Computed distance to the site's neighbours, maximum atomic spin moment and gap between filled and empty levels of point defects in crystals that contain zirconium

For 8 point defects in crystals that contain zirconium, the distance to the site's neighbours, maximum atomic spin moment and gap between filled and empty levels were computed with the unnamed plane-wave code using PBEsol. The values are collected in the table below.

```
crystal     crystal structure                      defect  mean distance to neighbours (Å)  max. spin moment of an atom (μB)  gap between filled and empty levels (eV)
ZrHfGeSnO8                I-4  Al-doped, cell of 48 atoms                             1.84                              0.10                                      0.00
ZrHfO4                  I-4m2                       20% Y                             2.22                              0.11                                      0.00
ZrHf3O8                  Pmm2  Bi-doped, cell of 24 atoms                             2.19                              0.12                                      0.00
Zr2HfGeO8                  Pm  Sc-doped, cell of 24 atoms                             2.05                              0.23                                      0.00
ZrTiO4                 Pmc2_1   P-doped, cell of 24 atoms                             2.67                              0.42                                      0.54
BaZrO3       cubic perovskite                     4.17% P                             2.43                              0.43                                      0.18
SrZrO3                   Pnma   P-doped, cell of 40 atoms                             2.45                              0.44                                      0.41
ZrSiO4               I4_1/amd  Ta-doped, cell of 48 atoms                             2.16                              0.50                                      0.42
```

Of the crystals listed, 4 contain hafnium. Their mean gap between filled and empty levels is 0.00 eV, against 0.39 eV for the remainder. Where the gap between filled and empty levels is larger, the maximum atomic spin moment is usually larger too. A comparison of P-doped ZrTiO4 with P-doped SrZrO3 runs the other way. With 0.54 eV against 0.41 eV, the gap between filled and empty levels of P-doped ZrTiO4 is larger, while its maximum atomic spin moment, 0.42 μB against 0.44 μB, is smaller.